# How crystals that contain beryllium compare in volume per atom and minimum direct gap

None of the numbers below were measured. The volume per atom and minimum direct gap of these 11 crystals that contain beryllium were calculated with rSCAN in VASP 6.6.1.

| crystal | structure | volume per atom (Å³) | minimum direct gap (eV) |
|---|---|---|---|
| BeO | zinc blende | 6.811 | 8.6 |
| BeO | P4_2/mnm | 7.081 | 8.1 |
| BeCd2Te2S | I-4m2 | 27.461 | 1.3 |
| BeS | zinc blende | 14.340 | 6.2 |
| BeSe | zinc blende | 17.136 | 5.0 |
| BeO | wurtzite | 6.825 | 8.6 |
| Be2C | antifluorite | 6.686 | 4.6 |
| MgBe2P2 | P-3m1 | 14.169 | 3.1 |
| MgBe2As2 | P-3m1 | 15.820 | 2.9 |
| ZnBeSe2 | P3m1 | 19.939 | 2.8 |
| BeTe | zinc blende | 22.625 | 4.0 |

There is a clear tendency here for a larger volume per atom to come with a smaller minimum direct gap. The trend does not hold for BeO (P4_2/mnm) and Be2C. With 7.081 Å³ against 6.686 Å³, BeO (P4_2/mnm) is the one whose volume per atom is larger, but its minimum direct gap is larger (8.1 eV against 4.6 eV). A further case involves BeSe and MgBe2P2: although BeSe has the larger volume per atom, 17.136 Å³ to the 14.169 Å³ of MgBe2P2, the minimum direct gap of BeSe is larger, 5.0 eV against 3.1 eV. BeO (zinc blende) and Be2C have nearly the same volume per atom, 6.811 Å³ and 6.686 Å³, but clearly different minimum direct gaps: 8.6 eV against 4.6 eV.